The table lists mean nearest-neighbour distance, electron affinity and maximum atomic spin moment for 9 films that contain gadolinium, calculated with PBEsol in the unnamed plane-wave code.

| crystal | crystal structure | film | mean nearest-neighbour distance (Å) | electron affinity (eV) | max. spin moment of an atom (μB) |
|---|---|---|---|---|---|
| Gd2SO2(0001) | – | 12 Å, S at the surface | 2.4363 | 5.6 | 6.856 |
| Gd2SeO2(0001) | – | 12 Å, Se at the surface | 2.4558 | 5.5 | 6.849 |
| GdGaO3(001) | C2/m | 5.8 Å | 1.9118 | 4.9 | 6.676 |
| GdGa2InO6(100) | – | 13 Å, Gd at the surface | 1.9033 | 4.2 | 6.737 |
| LiGdSe2(11-20) | R-3m | 6.1 Å | 2.6980 | 3.9 | 6.894 |
| GdScO3(001) | Pnma | 5.4 Å | 2.0614 | 2.9 | 6.796 |
| GdNbO4(101) | I4_1/a | 4.7 Å | 1.9503 | 2.4 | 6.801 |
| Gd2O3(11-20) | P-3m1 | 5.6 Å | 2.2008 | 1.8 | 6.849 |
| LaGdO3(11-20) | – | 7 Å, La at the surface | 2.2622 | 1.1 | 6.840 |

Of the crystals listed, Gd2SO2(0001) has the largest electron affinity (5.6 eV) and LaGdO3(11-20) the smallest electron affinity (1.1 eV). In this set, the electron affinity does not follow the mean nearest-neighbour distance in any clear way.